Ionisation energy, layer spacing and electron affinity of sheets that contain hafnium

What follows is a table of ionisation energy, layer spacing and electron affinity for 7 sheets that contain hafnium, computed with LDA in SIESTA.

```
crystal,form,ionisation energy (eV),layer spacing (Å),electron affinity (eV)
HfS2,2 layers,6.37,5.642,5.501
ZrHfS4,4 layers,6.36,5.638,5.639
HfBrN,3 layers,6.17,9.586,4.427
HfS3,2 layers,5.89,8.662,5.099
Zr2HfSe6,2 layers,5.77,5.990,5.471
ZrHfSe4,2 layers,5.64,5.946,5.389
HfSe2,3 layers,5.55,5.964,5.284
```

HfBrN has the largest layer spacing in the table, at 9.586 Å. The smallest layer spacing belongs to ZrHfS4, at 5.638 Å. As a rough guide, the crystals whose layer spacing is larger are mostly the ones whose electron affinity is smaller.

The tendency does not hold for Zr2HfSe6 and ZrHfSe4. Although Zr2HfSe6 has a larger layer spacing (5.990 Å against 5.946 Å), its electron affinity (5.471 eV) is larger than that of ZrHfSe4 (5.389 eV). The 3 crystals that contain zirconium have a mean layer spacing of 5.858 Å, the others one of 7.464 Å.